**Computed lattice parameter c, density and longitudinal speed of sound for a set of crystals of space group P2_1**

For 12 crystals of space group P2_1, the lattice parameter c, density and longitudinal speed of sound are given in the following table. The values were obtained from calculations with PBEsol in the unnamed plane-wave code. No calculation is needed for the mean atomic mass, since it follows from the formula of each crystal.

| crystal | c (Å) | mean atomic mass (u) | density (g/cm³) | longitudinal speed of sound (km/s) |
|---|---|---|---|---|
| Mg2SiGeN4 | 6.553 | 25.67 | 3.80 | 8.7 |
| ScNbO4 | 5.194 | 33.64 | 5.19 | 7.9 |
| YNbO4 | 5.336 | 40.97 | 5.78 | 6.6 |
| Ru2SiGe | 4.769 | 75.71 | 9.32 | 6.1 |
| YTaO4 | 5.337 | 55.64 | 7.89 | 6.0 |
| LuNbO4 | 5.306 | 55.31 | 7.99 | 5.9 |
| LuTaO4 | 5.308 | 69.99 | 10.14 | 5.5 |
| LaTaO4 | 5.465 | 63.98 | 8.53 | 5.4 |
| Re2SiGe | 4.826 | 118.28 | 14.02 | 5.2 |
| SiSn | 6.329 | 73.40 | 5.31 | 3.7 |
| GeSn | 7.458 | 95.67 | 6.36 | 3.6 |
| HfTiSe4 | 6.477 | 90.37 | 7.09 | 3.6 |

The 3 crystals that contain niobium have a mean longitudinal speed of sound of 6.8 km/s. For the others, a mean of 5.3 km/s is found. As a rule, crystals with a higher longitudinal speed of sound are seen to have a lower mean atomic mass, although there are exceptions. Not all crystals follow the trend, as Ru2SiGe and LaTaO4 show. The longitudinal speed of sound is higher for Ru2SiGe (6.1 km/s versus 5.4 km/s), but the mean atomic mass of Ru2SiGe, 75.71 u, is higher than that of LaTaO4, 63.98 u.